This table collects calculated density of states near the Fermi level and net spin moment per atom for 17 crystals of three elements, obtained with PBE as implemented in FLEUR. Mean atomic masses were obtained from the formulas, not from the calculations.

```
crystal	DOS within 0.2 eV of the Fermi level (states/eV per atom)	net moment per atom (μB)	mean atomic mass (u)
Fe2MoB4 (Immm)	0.53	0.20	36
CaIrO3 (Cmcm)	0.64	0.08	56
Co3Ni3Ru2 (P4mm)	1.50	1.01	69
NdNiO3 (cubic perovskite)	1.66	0.58	50
MnFe2Pt (Pmm2)	0.81	2.29	90
MnFePt2 (I-4m2)	0.68	0.13	125
Fe3Co2Ni (Cmmm)	0.99	2.07	57
CoAgO2 (P4/mmm)	0.90	0.78	50
HfVO4 (Cmmm)	0.48	0.17	49
Fe2NiPt (P3m1)	1.01	1.61	91
Fe3Co3Ni4 (P4mm)	0.81	1.55	58
Co6WMo (P4/mmm)	0.76	0.17	79
Mn3Fe3Sn2 (P-6m2)	0.90	1.50	71
Mn2Co2N (Cmmm)	0.71	1.41	48
InCoO3 (P6_3/mmc)	0.58	0.34	44
MnFeB8 (C2/m)	0.13	0.05	20
Fe2Co3Ag3 (P4mm)	0.79	1.33	77
```

In general, a higher density of states near the Fermi level goes with a larger net spin moment per atom in this table, though not in every case. This does not hold for NdNiO3 and MnFe2Pt. The density of states near the Fermi level of NdNiO3 is higher (1.66 states/eV per atom against 0.81 states/eV per atom), while its net spin moment per atom is smaller (0.58 μB against 2.29 μB). Of all entries, MnFe2Pt has the largest net spin moment per atom (2.29 μB) and MnFeB8 the smallest (0.05 μB).